**Values of effective electron mass, band gap and formation energy in a set of crystals that contain oxygen**

We calculated the effective electron mass, band gap and formation energy of 10 crystals that contain oxygen with PBEsol, using Quantum ESPRESSO, and list them in the following table.

| crystal | electron mass (mₑ) | band gap (eV) | formation energy (eV/atom) |
|---|---|---|---|
| Ti2GeSnO8 (P-1) | 1.1 | 1.58 | −2.379 |
| AlGaIn2S5O (Cm) | 0.2 | 0.68 | −0.856 |
| BaLaScO4 (I4mm) | 0.6 | 2.90 | −3.302 |
| ScInO3 (P-3m1) | 0.5 | 1.55 | −2.526 |
| HfSiO4 (P-4m2) | 0.3 | 2.31 | −2.734 |
| Ca2TiSnO6 (P4/mmm) | 0.6 | 1.85 | −2.651 |
| LiTaGeO5 (C2/c) | 1.0 | 3.85 | −2.380 |
| LiLaTi2O6 (P4/mmm) | 0.6 | 2.01 | −3.115 |
| ScNbSi2O8 (I-4m2) | 1.9 | 2.97 | −2.996 |
| CaLa2HfO6 (P2_1/c) | 1.9 | 4.53 | −3.501 |

CaLa2HfO6 has the largest band gap (4.53 eV) and AlGaIn2S5O the smallest band gap (0.68 eV). Across the table, a larger effective electron mass and a larger band gap generally occur together. Exceptions exist. One is Ti2GeSnO8, whose effective electron mass of 1.1 mₑ is larger than the 0.6 mₑ of BaLaScO4, while its band gap of 1.58 eV is smaller than the 2.90 eV of BaLaScO4.